### Computed band gap and volume per atom for a set of crystals of space group P31m

For 15 crystals of space group P31m, we report the band gap and volume per atom as obtained from calculations with PBEsol, run in VASP 6.6.1. The column with the mean atomic mass is taken from the formula of each crystal rather than from the calculations. With PBEsol, calculated band gaps tend to come out smaller than the measured values.

```
crystal,band gap (eV),volume per atom (Å³),mean atomic mass (u)
Ga3In3Sb5P,0.000,29.9,99.45
ScGa3In2N6,1.462,13.2,47.32
Zn6Te5Se,1.080,27.0,92.44
Zn6Te5S,1.061,26.3,88.53
Zr3Hf3CN5,0.000,11.7,74.27
Cs4Au6S5,2.232,32.2,124.92
Al6PN5,3.147,11.7,21.91
Zn3Hg3TeSe5,0.000,26.5,110.03
Zn6Te5O,0.000,24.5,87.19
ScIn2B3N6,1.606,10.0,32.59
TiW3Si2C6,0.000,12.0,60.64
Al5GaP2N4,0.925,13.4,26.88
Al3GaB2N6,3.851,8.9,21.36
Fe3Co3NiPd2,0.000,11.8,68.43
ZnBe3Cd2Te3Se3,1.291,24.0,78.08
```

- Of all entries, Cs4Au6S5 has the largest volume per atom, at 32.2 Å³, while Al3GaB2N6 has the smallest volume per atom, at 8.9 Å³.
- A larger volume per atom mostly goes together with a higher mean atomic mass in this set, with some exceptions.
- Set against Zr3Hf3CN5, Al5GaP2N4 breaks the pattern: with 13.4 Å³ its volume per atom is larger than the 11.7 Å³ of Zr3Hf3CN5, but with 26.88 u its mean atomic mass is lower than the 74.27 u of Zr3Hf3CN5.
- For the 6 crystals that contain nitrogen, the mean volume per atom comes to 11.5 Å³, against 23.8 Å³ for the other entries.